## Results for crystals that contain manganese: volume per atom and Young's modulus

The table below contains 9 crystals that contain manganese, together with their volume per atom and Young's modulus as calculated in GPAW 26.7.0 with PBEsol.

```
crystal          structure  volume per atom (Å³)  Young's modulus (GPa)
MnFeNi                P3m1                  10.3                  387.3
NbMnAlCo             F-43m                  12.8                  299.9
MnGaCo2            Heusler                  11.3                  248.2
MnZn2Au             P4/mmm                  14.1                  123.7
La2MnGa6             Fm-3m                  19.5                  120.4
RbMnF3    cubic perovskite                  15.2                   79.6
KMnF3     cubic perovskite                  14.8                   73.6
MnCd2S3               Imm2                  23.3                   46.5
MnInBr3                R3m                  29.1                   31.8
```

The Young's modulus broadly runs against the volume per atom: where the volume per atom is larger, the Young's modulus is mostly lower. One exception concerns La2MnGa6 and KMnF3. The volume per atom is larger for La2MnGa6 (19.5 Å³) than for KMnF3 (14.8 Å³), while the Young's modulus of La2MnGa6, at 120.4 GPa, is higher than that of KMnF3, at 73.6 GPa. The highest Young's modulus in the table belongs to MnFeNi, at 387.3 GPa, and the lowest to MnInBr3, at 31.8 GPa.